Crystals of space group R3m, with calculated band gap, effective hole mass and effective electron mass

Calculations with r2SCAN+rVV10 in VASP gave the band gap, effective hole mass and effective electron mass shown here. The table contains 7 crystals of space group R3m. Atomic positions and cells were relaxed beforehand with rev-vdW-DF2. The mean atomic mass was taken from the formula, not from the calculations.

| crystal | mean atomic mass (u) | band gap (eV) | hole mass (mₑ) | electron mass (mₑ) |
|---|---|---|---|---|
| Bi2SeO2 | 105.79 | 1.45 | 0.700 | 0.4 |
| Ge2Bi2Te4S | 122.85 | 0.63 | 0.564 | 0.2 |
| Ge2Sb2Te4S | 103.47 | 0.43 | 0.537 | 0.2 |
| YbGePI | 100.89 | 0.96 | 0.533 | 0.4 |
| Ge3SnSe3S | 75.70 | 0.37 | 0.195 | 0.2 |
| GeSe | 75.80 | 0.49 | 0.138 | 0.4 |
| SnBiSbTe4 | 137.12 | 0.40 | 0.068 | 0.2 |

The band gap and the effective hole mass tend to rise together. Where the band gap is larger, the effective hole mass is mostly larger too. YbGePI and Ge2Bi2Te4S go against this tendency. YbGePI has the larger band gap of the two (0.96 eV against 0.63 eV). Yet its effective hole mass is smaller (0.533 mₑ against 0.564 mₑ).